**Crystals with the zinc-blende structure: calculated shear modulus, mean nearest-neighbour distance and band gap**

The table below lists the shear modulus, mean nearest-neighbour distance and band gap of 7 crystals with the zinc-blende structure, calculated with PBE+D3(BJ) in CP2K. The mean atomic mass follows from the chemical formula, so it does not depend on the calculations.

| crystal | shear modulus (GPa) | mean nearest-neighbour distance (Å) | mean atomic mass (u) | band gap (eV) |
|---|---|---|---|---|
| AgS | 2 | 2.4386 | 70 | 0.0 |
| InBi | 14 | 2.9364 | 162 | 0.0 |
| ZnO | 37 | 1.9907 | 41 | 0.7 |
| AgBr | 2 | 2.6950 | 94 | 1.0 |
| SnC | 88 | 2.1981 | 65 | 1.4 |
| GaN | 101 | 1.9645 | 42 | 1.6 |
| GaP | 53 | 2.3627 | 50 | 1.6 |

For most pairs of crystals, the one with the higher shear modulus has the smaller mean nearest-neighbour distance. The comparison of InBi with AgS departs from the trend: the shear modulus is 14 GPa for InBi and 2 GPa for AgS, but the mean nearest-neighbour distance is 2.9364 Å and 2.4386 Å, so InBi has the larger value.